**Computed density of states near the Fermi level and density of crystals of three elements**

I ran HSE03+SOC calculations in the unnamed plane-wave code for 6 crystals of three elements, and the table gives the density of states near the Fermi level and density that came out of them. The column for mean atomic mass needs no calculation. It follows from the formula of each crystal.

| crystal | DOS within 0.2 eV of the Fermi level (states/eV per atom) | density (g/cm³) | mean atomic mass (u) |
|---|---|---|---|
| BaTaO3 (cubic perovskite) | 0.20 | 8.940 | 73.3 |
| BaNbO3 (cubic perovskite) | 0.21 | 6.795 | 55.6 |
| BeCu3Te4 (P-43m) | 0.44 | 6.009 | 88.8 |
| BeCu3O4 (P-43m) | 0.42 | 5.520 | 33.0 |
| BaScO3 (cubic perovskite) | 0.84 | 5.259 | 46.1 |
| BeCu3S4 (P-43m) | 0.39 | 4.080 | 41.0 |

On the whole, the mean atomic mass is higher where the density is higher, though not in every case. Compare BaTaO3 with BeCu3Te4. Although BaTaO3 has the higher density, 8.940 g/cm³ against 6.009 g/cm³, its mean atomic mass of 73.3 u is lower than that of BeCu3Te4, 88.8 u. I find BeCu3Te4 less dense than BaTaO3 even though its atoms are heavier. Each atom occupies 24.526 Å³, against 13.607 Å³ in BaTaO3, and this outweighs the extra mass. The highest density in the table belongs to BaTaO3, at 8.940 g/cm³, and the lowest to BeCu3S4, at 4.080 g/cm³.